# Crystals that contain niobium: Poisson's ratio, volume per atom and transverse speed of sound

This table lists Poisson's ratio, volume per atom and transverse speed of sound for 10 crystals that contain niobium. All values were calculated with SevenNet-0 in SevenNet 0.13.0.

| crystal | structure | Poisson's ratio | volume per atom (Å³) | transverse speed of sound (km/s) |
|---|---|---|---|---|
| TiNb3CN3 | R3m | 0.361 | 10.868 | 3.5 |
| Ca2NbSnO6 | P4/mmm | 0.324 | 13.503 | 3.5 |
| NbMo3 | P-1 | 0.421 | 16.482 | 2.0 |
| TaNbC | R3m | 0.371 | 14.217 | 2.4 |
| Zr3Nb3Hg2 | R32 | 0.383 | 20.413 | 1.7 |
| Ta2NbVO8 | C222 | 0.398 | 13.293 | 2.1 |
| Nb6AlSb | F4_132 | 0.346 | 18.262 | 2.8 |
| NbN | WC type | 0.292 | 11.088 | 4.4 |
| Ba3Nb2SnO9 | P-3m1 | 0.259 | 14.649 | 3.3 |
| Nb3Bi | Pm-3n | 0.390 | 19.658 | 1.7 |

The volume per atom ranges from 10.868 Å³ for TiNb3CN3 to 20.413 Å³ for Zr3Nb3Hg2. The volumes per atom mostly run against the transverse speeds of sound. A crystal with a higher transverse speed of sound usually has a smaller volume per atom. Ba3Nb2SnO9 and Ta2NbVO8 are one exception to this. The transverse speed of sound of Ba3Nb2SnO9 is higher (3.3 km/s against 2.1 km/s). Its volume per atom is larger (14.649 Å³ against 13.293 Å³).